The elastic constant C33 and longitudinal speed of sound shown for these 12 crystals of two elements come from PET-OMAD-S calculations run in UPET 0.3.1.

| crystal | structure | C33 (GPa) | longitudinal speed of sound (km/s) |
|---|---|---|---|
| Bi4Se3 | R-3m | 47.3 | 2.70 |
| Sr2Bi | I4/mmm | 71.2 | 3.05 |
| SiSe2 | P4_12_12 | 21.2 | 3.10 |
| SrGa4 | Fmmm | 97.1 | 3.50 |
| BiSe3 | P4/mmm | 151.9 | 3.55 |
| GeSn | wurtzite | 91.1 | 3.79 |
| Ag5Pt3 | R-3m | 249.6 | 4.00 |
| BaSi2 | CdI2 type | 65.4 | 4.72 |
| Pd8Mo | I4/mmm | 270.1 | 5.01 |
| Sn3N4 | P31c | 200.7 | 5.72 |
| SiO2 | P3_221 | 92.1 | 5.86 |
| Rh2O3 | R-3c | 305.4 | 6.89 |

Where the elastic constant C33 is higher, the longitudinal speed of sound is usually higher as well. SrGa4 runs against this: its elastic constant C33 is higher than that of BaSi2 (97.1 GPa against 65.4 GPa), yet its longitudinal speed of sound is lower (3.50 km/s against 4.72 km/s).

Likewise, Ag5Pt3 does not follow the tendency relative to SiO2. Its elastic constant C33 is higher (249.6 GPa against 92.1 GPa), and its longitudinal speed of sound is nevertheless lower (4.00 km/s against 5.86 km/s). Crystals that contain silicon, 3 in number, average 59.6 GPa in elastic constant C33. The remaining ones average 164.9 GPa. A near match in elastic constant C33 (91.1 GPa for GeSn, 92.1 GPa for SiO2) comes with a clear gap in longitudinal speed of sound (3.79 km/s against 5.86 km/s). The elastic constant C33 ranges from 21.2 GPa for SiSe2 to 305.4 GPa for Rh2O3.